The table below lists the change in volume per atom and gap between filled and empty levels of 14 vanadium-doped crystals that contain silicon. All values were calculated with PBE in VASP 6.6.1.

```
crystal     crystal structure                                                               defect  change in volume (%)  gap between filled and empty levels (eV)
Ge2SiN4                 I-42d                                            V-doped, cell of 28 atoms                  2.23                                      0.51
Si3N4                   I-43d                                            V-doped, cell of 28 atoms                  2.10                                      0.26
Li2Si2O5                 Ccc2                                            V-doped, cell of 36 atoms                  2.06                                      0.59
ZrSi5N8                   I-4                                            V-doped, cell of 28 atoms                  0.95                                      0.16
SiGeO4                   Pnc2                                            V-doped, cell of 24 atoms                  0.72                                      0.24
SiC                    P6_3mc                                            V-doped, cell of 48 atoms                  0.71                                      0.00
Si2GeN4                 I-42d                                            V-doped, cell of 28 atoms                  0.67                                      0.14
ZrSiC2                   P3m1                                            V-doped, cell of 32 atoms                  0.19                                      0.00
Ti2Pt2SiGe                R3m  V-doped, −0.8% biaxial strain in the (0001) plane, cell of 24 atoms                 −0.23                                      0.00
TiSiO4                   Pnc2                                            V-doped, cell of 24 atoms                 −0.59                                      0.31
Cr2MoSi6                 C222                                            V-doped, cell of 36 atoms                 −0.67                                      0.00
Zr2HfSiO8                Cmmm                                            V-doped, cell of 48 atoms                 −1.30                                      0.82
ZrPtSi           half-Heusler                                            V-doped, cell of 24 atoms                 −1.65                                      0.00
Zr2TiSiO8               I-4m2                                            V-doped, cell of 36 atoms                 −2.08                                      0.44
```

- For V-doped Si3N4 and V-doped Li2Si2O5, the change in volume per atom nearly coincided (2.10 % against 2.06 %), but the gap between filled and empty levels did not (0.26 eV against 0.59 eV).
- For these crystals, the change in volume per atom was not a useful guide to the gap between filled and empty levels, as the two showed no clear relation.
- A mean gap between filled and empty levels of 0.48 eV was found for the 5 crystals that contain oxygen, and one of 0.12 eV for the rest.